Calculated minimum optical phonon frequency and effective electron mass for crystals of three elements

Below are the minimum optical phonon frequency and effective electron mass of 16 crystals of three elements. All values were calculated with PBE using VASP.

```
crystal           structure  min. optical phonon at Γ (cm⁻¹)  electron mass (mₑ)
CdTiO3                  R-3                           104.79                2.19
LaLuO3                 P3m1                            93.94                2.04
TaCu3Se4              P-43m                            70.57                1.11
Na2WO4                 Cmcm                            33.09                0.65
CaHfO3     cubic perovskite                          -152.29                0.51
ScAl3N4               Pm-3m                           248.40                0.40
Cs3IBr2               P-6m2                            26.83                0.39
TiSn3O8               I-42m                           -99.16                0.34
HfGeO4                 Cmmm                           138.07                0.33
ScAl5N6                  R3                           183.24                0.31
Mg5Zn2O7               C2/m                           126.56                0.29
Li7Ag2N3               R-3m                          -135.63                0.24
GeSnO4               P2_1/c                           128.16                0.18
LiInO2                P-6m2                           172.80                0.16
ZnCd3S4               P-43m                            51.02                0.13
Al2Ga3As5             I-4m2                            61.10                0.05
```

Effective electron mass ranges from 0.05 mₑ for Al2Ga3As5 to 2.19 mₑ for CdTiO3. No clear relation between minimum optical phonon frequency and effective electron mass can be seen in this table. Negative entries in the frequency table below should be read as imaginary frequencies. Where they occur, the structure is not stable in this form.